A table of maximum atomic spin moment and density of states near the Fermi level for point defects in crystals that contain manganese

Using PBE as implemented in CP2K, we computed the maximum atomic spin moment and density of states near the Fermi level of 10 point defects in crystals that contain manganese, and the table shows them side by side. The atomic positions and cell shapes were taken from PBEsol relaxations done beforehand.

<table>
<tr><th>crystal</th><th>crystal structure</th><th>defect</th><th>max. spin moment of an atom (μB)</th><th>DOS within 0.4 eV of the Fermi level (states/eV per atom)</th></tr>
<tr><td>TaMnSi</td><td>P-62m</td><td>Ge-doped, cell of 27 atoms</td><td>0.95</td><td>0.666</td></tr>
<tr><td>LaMn2Si2</td><td>I4/mmm</td><td>25% Sb, −1.5% biaxial strain in the (001) plane</td><td>2.18</td><td>0.555</td></tr>
<tr><td>MnB2</td><td>P6/mmm</td><td>Mn-on-B antisite, cell of 24 atoms</td><td>2.26</td><td>0.401</td></tr>
<tr><td>MnAlIn</td><td>Fmmm</td><td>25% Ge</td><td>2.27</td><td>0.583</td></tr>
<tr><td>ScMnSi</td><td>P-62m</td><td>11.1% As</td><td>2.56</td><td>0.557</td></tr>
<tr><td>MnCoP</td><td>Pnma</td><td>25% S</td><td>2.88</td><td>0.476</td></tr>
<tr><td>La2Mn3Ir3Ge4</td><td>P2/m</td><td>25% In</td><td>3.27</td><td>0.627</td></tr>
<tr><td>BaMn2As2</td><td>I4/mmm</td><td>Ba vacancy, cell of 24 atoms</td><td>3.61</td><td>0.380</td></tr>
<tr><td>LiMg6MnO8</td><td>P4/mmm</td><td>O vacancy (next to 2 Li and 4 Mg), cell of 31 atoms</td><td>4.39</td><td>0.122</td></tr>
<tr><td>CaMn2Te3</td><td>P-3m1</td><td>Ca vacancy, cell of 23 atoms</td><td>4.72</td><td>0.346</td></tr>
</table>

Ge-doped TaMnSi has the smallest maximum atomic spin moment in the set, 0.95 μB, while that of the Ca vacancy in CaMn2Te3 is the largest, at 4.72 μB. In most rows, density of states near the Fermi level and maximum atomic spin moment pull in opposite directions: a higher density of states near the Fermi level usually comes with a smaller maximum atomic spin moment.

La2Mn3Ir3Ge4 with 25% In and the Mn-on-B antisite in MnB2 do not fit the pattern. The density of states near the Fermi level of La2Mn3Ir3Ge4 with 25% In, 0.627 states/eV per atom, is higher than that of the Mn-on-B antisite in MnB2, 0.401 states/eV per atom, but its maximum atomic spin moment is larger: 3.27 μB versus 2.26 μB. Comparing MnAlIn with 25% Ge with LaMn2Si2 with 25% Sb gives one more exception. The higher density of states near the Fermi level belongs to MnAlIn with 25% Ge, at 0.583 states/eV per atom against 0.555 states/eV per atom, but its maximum atomic spin moment of 2.27 μB is still larger than the 2.18 μB of LaMn2Si2 with 25% Sb. Averaged over the 3 crystals that contain silicon, the maximum atomic spin moment comes to 1.90 μB. For the others it is 3.34 μB.